For 9 crystals that contain oxygen, the table gives the bulk modulus and band gap as we calculate them with PBE, using the unnamed plane-wave code. The mean atomic mass does not come from the calculations: it follows from the formula.

```
crystal                    mean atomic mass (u)  bulk modulus (GPa)  band gap (eV)
MgO2H2 (P-3m1)                               12                  28            4.2
LiAlO2 (R-3m)                                16                 136            6.2
SiO2 (Fd-3m)                                 20                 146            5.4
CrO2 (P4_2/mnm)                              28                 231            0.0
RuO2 (rutile)                                44                 251            0.0
InGaZnO4 (R3m)                               45                 155            1.1
TeO2 (Pbca)                                  53                  16            2.3
BaSnO3 (cubic perovskite)                    61                 133            0.5
CoPtO2 (R-3m)                                72                 226            0.0
```

Of all entries, RuO2 shows the highest bulk modulus (251 GPa) and TeO2 the lowest bulk modulus (16 GPa). The bulk modulus tends to fall as the band gap rises: where the band gap is larger, the bulk modulus is mostly lower. The tendency does not hold for LiAlO2 and TeO2. Although LiAlO2 has the larger band gap of the two, 6.2 eV against 2.3 eV, its bulk modulus of 136 GPa is higher than the 16 GPa of TeO2.